# Fermi velocity and formation energy, computed for crystals that contain platinum

We calculated Fermi velocity and formation energy for 13 crystals that contain platinum with PBEsol, using GPAW 26.7.0, and put the results in the table below.

| crystal | mean Fermi velocity (×10⁵ m/s) | formation energy (eV/atom) |
|---|---|---|
| AuPt3 (Cu3Au type) | 4.03 | 0.0658 |
| PtIr (Pmmn) | 3.99 | 0.0471 |
| AgPt (P3m1) | 4.91 | 0.0005 |
| Cu2AgPt (P2/m) | 7.31 | -0.0002 |
| TiCuPtW (P4mm) | 1.99 | -0.1759 |
| PtTe (rock salt) | 11.36 | -0.1998 |
| NiPtW (Imm2) | 4.56 | -0.2480 |
| TiPtSi2 (Pmmm) | 4.48 | -0.6450 |
| PdPtSi (I-4m2) | 6.78 | -0.7007 |
| Al2CoPt (P4/mmm) | 5.74 | -0.7601 |
| TiPt (Pmma) | 3.41 | -0.9267 |
| ScTiPt2 (Amm2) | 3.19 | -0.9966 |
| ScPt3 (Cu3Au type) | 3.91 | -1.0561 |

If you try to line up Fermi velocity against formation energy here, no pattern really shows up. Of the crystals listed, 4 contain titanium. Their formation energy averages -0.6861 eV/atom, against -0.3168 eV/atom for the remaining ones. Of all the crystals listed, AuPt3 comes out with the highest formation energy, 0.0658 eV/atom, while ScPt3 has the lowest, -1.0561 eV/atom.